The electron affinity, ionisation energy and band gap of films that contain silicon

For 8 films that contain silicon, the table gives the electron affinity, ionisation energy and band gap. These are calculated values, obtained with LDA in SIESTA 5.4.2. We took the structures as relaxed with PBE and did not relax them again.

\begin{tabular}{lrrrrr}
\hline
crystal & crystal structure & film & electron affinity (eV) & ionisation energy (eV) & band gap (eV) \\
\hline
Si2GeN4(010) & P2\_1/m & 7.5 Å & 5.17 & 6.00 & 0.827 \\
Al4SiO8(001) & C2/m & 7.4 Å & 4.66 & 6.89 & 2.231 \\
ZnSiN2(11-20) & R3m & 7.7 Å & 4.42 & 5.71 & 1.299 \\
Si3N4(0001) & P6\_3/m & 7.3 Å & 4.22 & 5.94 & 1.714 \\
SiGe4(001) & C2/m & 16.5 Å, H-capped & 3.86 & 4.64 & 0.779 \\
Si2Sn(100) & I-4m2 & 8.3 Å, H-capped & 3.79 & 4.57 & 0.778 \\
Si3Sn(11-20) & R3m & 8.1 Å, H-capped & 3.67 & 4.78 & 1.110 \\
MgSiN2(010) & Pna2\_1 & 6.5 Å & 2.84 & 5.52 & 2.679 \\
\hline
\end{tabular}

There is a tendency for the ionisation energy and the electron affinity to rise together, so a higher ionisation energy usually comes with a larger electron affinity. The trend does not hold for MgSiN2(010) and SiGe4(001). With 5.52 eV against 4.64 eV, MgSiN2(010) has the higher ionisation energy, and still its electron affinity, at 2.84 eV, is smaller than that of SiGe4(001), at 3.86 eV. The electron affinity spans from 2.84 eV for MgSiN2(010) to 5.17 eV for Si2GeN4(010).